# The minimum direct gaps of crystals that contain titanium

Here the calculated minimum direct gaps are shown for 14 crystals that contain titanium. The values come from r2SCAN+rVV10 calculations carried out in VASP. The crystal structures used here were relaxed beforehand with PBEsol. The mean atomic mass is taken from the formula of each crystal and does not come from the calculations.

| crystal | minimum direct gap (eV) | mean atomic mass (u) |
|---|---|---|
| Sr2TiSnO6 (I4/m) | 3.59 | 43.8 |
| HfTi3O8 (Cm) | 3.45 | 37.5 |
| HfTiO4 (P2_1) | 2.99 | 48.4 |
| HfTiO4 (I-4m2) | 2.92 | 48.4 |
| Zr2HfTiO8 (Pmm2) | 2.77 | 44.7 |
| Zr2HfTiO8 (P-4m2) | 2.76 | 44.7 |
| NaTi2BiO6 (P4/mmm) | 2.74 | 42.4 |
| KLaTiO4 (I4mm) | 2.52 | 41.4 |
| Sr3ZrTi2O9 (P4/mmm) | 2.51 | 39.6 |
| Ba3ZrTi2O9 (P4/mmm) | 2.36 | 49.5 |
| CaTi2SnO6 (Pmm2) | 2.28 | 35.1 |
| Sr2TiPbO6 (P4/mmm) | 2.17 | 52.6 |
| Ti2SiSnO8 (Pmmm) | 1.78 | 30.9 |
| BaTiSO2 (P4/mmm) | 1.16 | 49.9 |

There is no clear connection here between the minimum direct gap and the mean atomic mass. Of the crystals in the table, Sr2TiSnO6 has the largest minimum direct gap, at 3.59 eV, and BaTiSO2 has the smallest, at 1.16 eV. The 5 crystals that contain hafnium have a mean minimum direct gap of 2.98 eV, against 2.35 eV for the rest.